## Band gaps of crystals of two elements

This file holds band gaps for 9 crystals of two elements. The values come from G0W0@r2SCAN calculations run in VASP. Structure relaxation was done with r2SCAN prior to the calculations listed here. Mean atomic mass comes from the chemical formula, not from the calculations.

| crystal | structure | band gap (eV) | mean atomic mass (u) |
|---|---|---|---|
| MgTe | zinc blende | 4.02 | 76 |
| GaN | rock salt | 1.71 | 42 |
| BaO | NiAs type | 3.67 | 77 |
| PbS | zinc blende | 1.18 | 120 |
| Ag2Te | Cmcm | 0.65 | 114 |
| PbS2 | I4/mcm | 0.66 | 90 |
| Ag2S | Cmcm | 1.90 | 83 |
| HfO2 | P4_2/nmc | 6.48 | 70 |
| HfO2 | Pnma | 4.89 | 70 |

Crystals with a larger band gap mostly have a lower mean atomic mass. There are exceptions. The trend does not hold for MgTe and GaN. Band gap: 4.02 eV for MgTe, 1.71 eV for GaN. Mean atomic mass: 76 u for MgTe, 42 u for GaN. So MgTe has the larger band gap, but its mean atomic mass is higher.